The net spin moments per atom given here for 14 crystals that contain oxygen were obtained by calculation, using PBEsol as implemented in SIESTA 5.4.2. The mean atomic mass depends only on the formula and is listed for reference, not as a calculated result.

| crystal | structure | mean atomic mass (u) | net moment per atom (μB) |
|---|---|---|---|
| NaMnO2 | C2/m | 27.48 | 0.000 |
| Ni3Ag2SbO8 | R-3m | 45.83 | 0.210 |
| Mg2CdCoO4 | Pm | 35.49 | 0.382 |
| BaFeSn2O6 | P4/mmm | 52.66 | 0.401 |
| BaSrVSbO6 | F-43m | 49.36 | 0.200 |
| TiRu2GeO8 | Immm | 37.55 | 0.000 |
| CoO | R-3m | 37.47 | 0.000 |
| MnFeBiSbO6 | R3 | 53.75 | 0.703 |
| Sr2VGeO6 | P-3m1 | 39.48 | 0.100 |
| FePO4 | Cmcm | 25.14 | 0.796 |
| V2O3 | R-3c | 29.98 | 0.437 |
| TiNbO4 | Imm2 | 34.13 | 0.000 |
| La2VAlO6 | P4/mmm | 45.17 | 0.181 |
| TiMnFeO5 | Amm2 | 29.83 | 0.000 |

V2O3 and TiMnFeO5 have nearly the same mean atomic mass (29.98 u and 29.83 u), but clearly different values of the net spin moment per atom: 0.437 μB and 0.000 μB. The net spin moment per atom does not follow the mean atomic mass in any clear way here. Averaged over the 4 crystals that contain iron, the net spin moment per atom is 0.475 μB. For the remaining crystals the mean is 0.151 μB.